### Table of minimum direct gap and mean nearest-neighbour distance for films with (10-10) faces

The table below lists minimum direct gap and mean nearest-neighbour distance for 6 films with (10-10) faces. All values were calculated with PBE+D3 in SIESTA 5.4.2.

\begin{tabular}{lrrrr}
\hline
crystal & crystal structure & film & minimum direct gap (eV) & mean nearest-neighbour distance (Å) \\
\hline
CuI(10-10) & wurtzite & 3.7 Å & 2.28 & 2.5738 \\
ZnTe(10-10) & – & 11 Å, Te at the surface & 1.91 & 2.6202 \\
Zn3Te2Se(10-10) & – & 11 Å, Se at the surface & 1.79 & 2.5363 \\
Zn3Te2S(10-10) & – & 11 Å, S at the surface & 1.63 & 2.4778 \\
ZnO(10-10) & wurtzite & 5.6 Å & 1.53 & 1.9096 \\
InN(10-10) & wurtzite & 9.2 Å & 0.47 & 2.1316 \\
\hline
\end{tabular}

Crystals with a larger minimum direct gap mostly have a larger mean nearest-neighbour distance as well. It is a tendency, not a strict rule. CuI(10-10) and ZnTe(10-10) go against this. CuI(10-10) has the larger minimum direct gap, 2.28 eV against 1.91 eV. Yet its mean nearest-neighbour distance is smaller, 2.5738 Å against 2.6202 Å. CuI(10-10) has the largest minimum direct gap in the table, at 2.28 eV. InN(10-10) has the smallest, at 0.47 eV.